# Work function and surface energy of films with (110) faces that contain nitrogen, calculated values

Here are the work function and surface energy of 11 films with (110) faces that contain nitrogen. None of these values is taken from experiment: each comes from my own PBEsol calculation in Quantum ESPRESSO.

```
crystal        crystal structure    film  work function (eV)  surface energy (J/m²)
Ga2AsN(110)                 C2/m  10.2 Å                4.41                  0.887
BaLi4N2(110)            I4_1/amd   5.4 Å                2.13                  0.991
ZrAlMoN3(110)               I4mm   8.6 Å                3.08                  1.225
CaLi4N2(110)            I4_1/amd   5.3 Å                2.54                  1.376
SrLi4N2(110)            I4_1/amd   6.7 Å                3.10                  1.450
Ti4CN3(110)               P4/mmm   8.5 Å                3.19                  1.558
Nb2CN(110)                P4/mmm   6.6 Å                3.51                  1.635
ZrHfN2(110)               P4/mmm   9.0 Å                2.25                  1.686
ZrHf2CN2(110)               I4mm   6.8 Å                2.70                  1.746
YN(110)                rock salt   5.1 Å                2.84                  2.692
TiN(110)               rock salt   7.4 Å                3.13                  3.058
```

The work function ranges from 2.13 eV for BaLi4N2(110) up to 4.41 eV for Ga2AsN(110). Knowing the surface energy of a crystal in this table tells me little about its work function. The 3 crystals that contain lithium have a mean work function of 2.59 eV. For the others the mean is 3.14 eV.